For 11 films that contain phosphorus, work function and density of states near the Fermi level were computed with r2SCAN, using GPAW, and are collected below.

\begin{tabular}{lrrrr}
\hline
crystal & crystal structure & film & work function (eV) & DOS within 0.2 eV of the Fermi level (states/eV per atom) \\
\hline
NiSi2P3(100) & Imm2 & 5.2 Å & 5.2 & 0.358 \\
CoP(100) & Pnma & 10.0 Å & 5.2 & 0.453 \\
Ta2NbP3(10-10) & P-62m & 19.7 Å & 4.3 & 0.270 \\
SrPd2BiP(110) & I4mm & 4.4 Å & 3.7 & 0.512 \\
MoP2(010) & Cmc2\_1 & 5.6 Å & 4.9 & 0.498 \\
LuCoCuP2(100) & I-4m2 & 7.5 Å & 4.0 & 0.474 \\
CoWP(001) & Pnma & 13.4 Å & 4.3 & 0.586 \\
WP(001) & Pnma & 6.2 Å & 4.9 & 0.792 \\
NbP(11-20) & WC type & 9.9 Å & 4.0 & 0.506 \\
In2AsP(11-20) & R-3m & 3.9 Å & 4.7 & 0.208 \\
TaNbP2(010) & Pmm2 & 5.0 Å & 4.6 & 0.818 \\
\hline
\end{tabular}

Across these crystals, density of states near the Fermi level and work function do not follow each other in any evident way.